# Memo on band gaps of crystals of three elements

I ran HSE06 calculations in VASP 6.6.1 for 10 crystals of three elements and collected their band gaps in the table below. I did not relax the structures in this step. They had been relaxed with r2SCAN+rVV10 beforehand. The column with the mean atomic mass comes from the formula alone.

\begin{tabular}{lrr}
\hline
crystal & band gap (eV) & mean atomic mass (u) \\
\hline
GaB2N3 (Cmcm) & 3.83 & 22 \\
B3PN2 (R32) & 2.67 & 15 \\
PdGeS3 (C2/m) & 2.23 & 55 \\
B3AsN2 (R32) & 1.93 & 23 \\
InBN2 (Pmm2) & 1.36 & 38 \\
Ge4Te3Se (Pmc2\_1) & 0.69 & 94 \\
CdGeSe2 (P-6m2) & 0.00 & 86 \\
Sn2TeSe3 (P3m1) & 0.00 & 100 \\
CoSbS3 (C2/m) & 0.00 & 55 \\
Ti2CS2 (I4/mmm) & 0.00 & 34 \\
\hline
\end{tabular}

The 4 crystals that contain boron have a mean band gap of 2.45 eV. For the others the mean is 0.49 eV. I see a tendency for the band gap to run against the mean atomic mass: where the mean atomic mass is higher, the band gap is mostly smaller. I find that PdGeS3 and Ti2CS2 break the tendency. PdGeS3 has the higher mean atomic mass (55 u to 34 u), while its band gap, 2.23 eV, is larger than that of Ti2CS2, 0.00 eV. Ge4Te3Se and CoSbS3 are a second exception: Ge4Te3Se has the higher mean atomic mass (94 u against 55 u), yet its band gap of 0.69 eV is larger than the 0.00 eV of CoSbS3.